Calculated Young's modulus and refractive index of crystals of three elements

Calculated values of the Young's modulus and refractive index follow for 14 crystals of three elements. The method is PBEsol, and the program is VASP 6.6.1.

```
crystal   structure  Young's modulus (GPa)  long-wavelength refractive index
Ti2CN4        P-3m1                     79                               3.2
Mg3AsP        P-3m1                     72                               3.2
YAl4N5         I4/m                    360                               2.5
MgBe3Se4      P-43m                     88                               2.4
Nb2PbO6       P-31m                    113                               2.4
Be4SeS3       P-43m                    153                               2.4
Ca2SeO       P4/mmm                    112                               2.3
ScInO3          R3c                    186                               2.2
CsLiS        P4/nmm                     37                               2.1
ZrW2O8         C2/m                     53                               2.0
SrCaO2       P4/mmm                    166                               2.0
Mg4ZnO5        I4/m                    277                               1.9
Li8SO3        Pm-3m                    112                               1.8
ZnSiO3         Amm2                    114                               1.7
```

The highest Young's modulus belongs to YAl4N5 (360 GPa), the lowest Young's modulus to CsLiS (37 GPa). Between the Young's modulus and the refractive index there is no clear relation in this data. With Young's modulus values of 113 GPa and 114 GPa, Nb2PbO6 and ZnSiO3 are nearly alike in this respect, yet their refractive index is 2.4 and 1.7, respectively.